# Density, Young's modulus, effective hole mass and minimum direct gap of crystals of three elements, calculated values

The following table reports calculated density, Young's modulus, effective hole mass and minimum direct gap for 8 crystals of three elements. The calculations were made with PBEsol, and VASP was used throughout.

\begin{tabular}{lrrrrr}
\hline
crystal & structure & density (g/cm³) & Young's modulus (GPa) & hole mass (mₑ) & minimum direct gap (eV) \\
\hline
Mg3H2Cl4 & I4/mmm & 1.87 & 38 & 0.876 & 3.743 \\
MgAl2S4 & spinel & 2.62 & 93 & 0.802 & 2.464 \\
TaCu3S4 & P-43m & 5.17 & 69 & 0.761 & 2.319 \\
MgZn5O6 & C2 & 5.23 & 111 & 0.522 & 0.999 \\
Ag2ICl & P3m1 & 5.34 & 13 & 0.468 & 0.812 \\
LuBSe3 & R-3c & 5.93 & 64 & 0.446 & 1.870 \\
MgBe3Te4 & P-43m & 4.70 & 68 & 0.334 & 1.977 \\
AlAgSe2 & I-42d & 5.05 & 50 & 0.324 & 1.079 \\
\hline
\end{tabular}

- The highest Young's modulus in the table belongs to MgZn5O6 (111 GPa). The lowest is that of Ag2ICl (13 GPa).
- Comparison of the effective hole mass with the Young's modulus reveals no consistent tendency in either direction.
- A mean Young's modulus of 78 GPa is found for the 4 crystals that contain magnesium, and one of 49 GPa for all other crystals in the table.